### Calculated band gap, electron affinity and mean nearest-neighbour distance of films that contain selenium

For 9 films that contain selenium, the table gives band gap, electron affinity and mean nearest-neighbour distance. The values come from PBE calculations run in Quantum ESPRESSO.

```
crystal         crystal structure                    film  band gap (eV)  electron affinity (eV)  mean nearest-neighbour distance (Å)
KSeClO3(001)                    –  7 Å, Se at the surface            1.1                     4.6                               1.8220
SrCo2SeC(100)                I4mm                   3.6 Å            0.4                     4.0                               2.1174
Zn5TeSe4(100)               I-4m2                   4.1 Å            2.0                     3.4                               2.4203
Cd3Se2S(100)                I-4m2                   6.5 Å            1.5                     4.2                               2.5785
CdPbSeS(11-20)                R3m                   4.1 Å            1.9                     3.2                               2.5940
GeSnSe2(110)               Cmc2_1                  12.5 Å            0.9                     3.7                               2.6379
Pb5SeS4(11-20)               R-3m                   4.3 Å            1.7                     3.1                               2.7402
SnPb4Se5(100)              I4/mmm                   8.8 Å            0.9                     3.6                               2.8690
Sr2SeS(110)                P4/mmm                  12.4 Å            2.4                     2.2                               3.0298
```

At the top of the range in mean nearest-neighbour distance stands Sr2SeS(110) with 3.0298 Å. At the bottom stands KSeClO3(001) with 1.8220 Å. Crystals with a larger electron affinity mostly have a smaller mean nearest-neighbour distance. The trend does not hold for GeSnSe2(110) and Zn5TeSe4(100). Although the electron affinity of GeSnSe2(110) is larger (3.7 eV versus 3.4 eV), its mean nearest-neighbour distance is larger (2.6379 Å versus 2.4203 Å).